Calculated values of the electron affinity and minimum direct gap are reported here for 10 films that contain lead. All calculations were carried out in PySCF at the PBEsol level.

<table>
<tr><th>crystal</th><th>crystal structure</th><th>film</th><th>electron affinity (eV)</th><th>minimum direct gap (eV)</th></tr>
<tr><td>PbCl2(110)</td><td>fluorite</td><td>12.2 Å</td><td>3.4</td><td>3.205</td></tr>
<tr><td>SnPbTeS(11-20)</td><td>R3m</td><td>4.3 Å</td><td>3.5</td><td>1.329</td></tr>
<tr><td>CdPbS2(100)</td><td>Pmn2_1</td><td>7.7 Å</td><td>3.6</td><td>1.609</td></tr>
<tr><td>PbBr2(100)</td><td>rutile</td><td>7.0 Å</td><td>3.6</td><td>3.194</td></tr>
<tr><td>Pb2TeSe(11-20)</td><td>R-3m</td><td>8.9 Å</td><td>3.7</td><td>0.833</td></tr>
<tr><td>SnPb5Se6(010)</td><td>C2/m</td><td>12.9 Å</td><td>3.8</td><td>0.534</td></tr>
<tr><td>PbSe(110)</td><td>–</td><td>9 Å, Pb at the surface</td><td>3.8</td><td>1.016</td></tr>
<tr><td>SiGePbC(11-20)</td><td>P3m1</td><td>3.8 Å</td><td>3.8</td><td>0.808</td></tr>
<tr><td>SnPbSe2(110)</td><td>–</td><td>9 Å, Sn at the surface</td><td>4.2</td><td>0.876</td></tr>
<tr><td>SiGe2Pb(11-20)</td><td>R3m</td><td>4.2 Å</td><td>4.5</td><td>0.640</td></tr>
</table>

The largest electron affinity in the table is found for SiGe2Pb(11-20) (4.5 eV), the smallest for PbCl2(110) (3.4 eV). Crystals with a larger electron affinity tend to have a smaller minimum direct gap. Against the trend, a larger electron affinity is found for PbSe(110) than for Pb2TeSe(11-20) (3.8 eV and 3.7 eV), whereas the minimum direct gap of PbSe(110) is larger: 1.016 eV, compared with 0.833 eV.